### Crystals that contain zinc, with calculated mean nearest-neighbour distance and formation energy

For 7 crystals that contain zinc we calculated the mean nearest-neighbour distance and formation energy with PBEsol, using SIESTA, and collected the results in the table below. Keep in mind that the mean atomic mass is fixed by the formula alone and is not a calculated result.

| crystal | mean atomic mass (u) | mean nearest-neighbour distance (Å) | formation energy (eV/atom) |
|---|---|---|---|
| KZn2 (cubic Laves) | 56.6 | 3.040 | 0.23 |
| RbZn4As3 (P4/mmm) | 71.5 | 2.650 | -0.24 |
| ScZn2Ni (Heusler) | 58.6 | 2.620 | -0.34 |
| Zn3CdSe4 (P-43m) | 78.1 | 2.498 | -0.56 |
| Zn2Cd2HgSeS4 (Cm) | 76.3 | 2.434 | -0.58 |
| Ba2Zn3PbO6 (C2) | 64.5 | 2.089 | -1.90 |
| MgZn2O3 (Cm) | 33.8 | 1.973 | -1.91 |

If you rank the crystals by formation energy and then by mean nearest-neighbour distance, you get the same list twice. Of the crystals listed, KZn2 has the highest formation energy (0.23 eV/atom) and MgZn2O3 the lowest (-1.91 eV/atom).